This table holds 9 crystals of space group F-43m. Its columns give the formation energy, net spin moment per atom and volume per atom. All values came from PBE+U calculations in VASP.

```
crystal	formation energy (eV/atom)	net moment per atom (μB)	volume per atom (Å³)
Li4VF7	-3.23	0.0	12.43
Tl4FeF7	-2.17	0.4	25.00
Mn4CdFeO8	-1.82	0.9	12.00
Gd4CdCoS8	-1.78	2.2	25.30
ZnFe4CoO8	-1.69	1.2	11.08
MgNi5O8	-1.30	0.1	10.23
ZnNi5O8	-1.13	0.1	10.21
Eu4PdSn	-0.47	4.9	33.66
Eu4InCo	-0.06	4.8	32.22
```

The net spin moment per atom was largest for Eu4PdSn (4.9 μB) and smallest for Li4VF7 (0.0 μB). A larger volume per atom generally went with a larger net spin moment per atom. This was a tendency, not a strict rule. Compare Li4VF7 with ZnFe4CoO8. The volume per atom of Li4VF7 was 12.43 Å³, that of ZnFe4CoO8 was 11.08 Å³. The net spin moment per atom came to 0.0 μB and 1.2 μB. So the net spin moment per atom of Li4VF7 was smaller, against the tendency. The mean net spin moment per atom was 0.6 μB for the 4 crystals that contain oxygen. It was 2.5 μB for all other crystals.